## Minimum optical phonon frequency, elastic constant C12 and lattice parameter a for crystals of space group Pm-3

Listed here are 10 crystals of space group Pm-3 with their minimum optical phonon frequency, elastic constant C12 and lattice parameter a. I obtained every value from MACE-MPA-0 calculations run in MACE.

```
crystal    min. optical phonon at Γ (cm⁻¹)  C12 (GPa)  a (Å)
CoCuMo6                                101      174.4  4.924
MgZnPt6O8                               40      159.6  5.789
CaPt6PbO8                               81      150.8  5.880
CaMgPt6O8                               18      139.0  5.811
BaMgPt6O8                              112      137.1  5.876
SrMgPt6O8                               95      137.1  5.841
Ta6AlPt                                 72      122.9  5.156
Ti6AgIr                                 65      122.5  5.041
V6PdPt                                  84      122.3  4.803
V6AuSi                                 101      115.5  4.785
```

There is no evident tendency linking elastic constant C12 and minimum optical phonon frequency among these entries. With elastic constant C12 values of 139.0 GPa and 137.1 GPa, CaMgPt6O8 and BaMgPt6O8 are almost equal in this respect, yet their minimum optical phonon frequency differs clearly: 18 cm⁻¹ against 112 cm⁻¹.